## Calculated density, mean nearest-neighbour distance and minimum direct gap for crystals that contain tin

Below are the density, mean nearest-neighbour distance and minimum direct gap of 14 crystals that contain tin. We calculated them with PBE, using VASP. Mean atomic mass comes from the chemical formula alone. No calculation was needed for it.

| crystal | structure | density (g/cm³) | mean nearest-neighbour distance (Å) | mean atomic mass (u) | minimum direct gap (eV) |
|---|---|---|---|---|---|
| SnSe2O6 | Pa-3 | 4.20 | 1.7752 | 41 | 2.6 |
| Hf2SnN4 | Imma | 9.36 | 2.1121 | 76 | 1.7 |
| Ge5SnN8 | F-43m | 6.50 | 1.9851 | 42 | 1.4 |
| MgZnSnO4 | Pmma | 5.37 | 2.0186 | 39 | 1.4 |
| ZnSnO2 | I4mm | 5.39 | 2.1195 | 54 | 1.2 |
| NaSnP | P6_3mc | 3.66 | 2.7410 | 58 | 1.0 |
| Cs2SnI3Cl3 | R3m | 3.73 | 2.9435 | 97 | 1.0 |
| CaSnSe2 | R-3m | 4.75 | 3.0087 | 79 | 1.0 |
| Ti5SnN8 | R-3m | 4.86 | 1.9967 | 34 | 0.9 |
| HfSnTe4 | I-4 | 5.43 | 2.7614 | 135 | 0.6 |
| CdSnSeS | R3m | 5.84 | 2.8480 | 86 | 0.6 |
| CaSnS3 | R3m | 3.65 | 2.6768 | 51 | 0.5 |
| GeSn3O8 | Pmmm | 6.46 | 2.0226 | 46 | 0.4 |
| Si3Sn | R-3m | 3.51 | 2.4301 | 51 | 0.2 |

The largest mean nearest-neighbour distance belongs to CaSnSe2, with 3.0087 Å. The smallest mean nearest-neighbour distance belongs to SnSe2O6, with 1.7752 Å. Compare the mean atomic mass with the mean nearest-neighbour distance. In most cases the crystal whose mean atomic mass is higher also has the larger mean nearest-neighbour distance. Hf2SnN4 and CaSnS3 break the pattern. With 76 u against 51 u, Hf2SnN4 has the higher mean atomic mass. Its mean nearest-neighbour distance of 2.1121 Å is smaller than the 2.6768 Å of CaSnS3.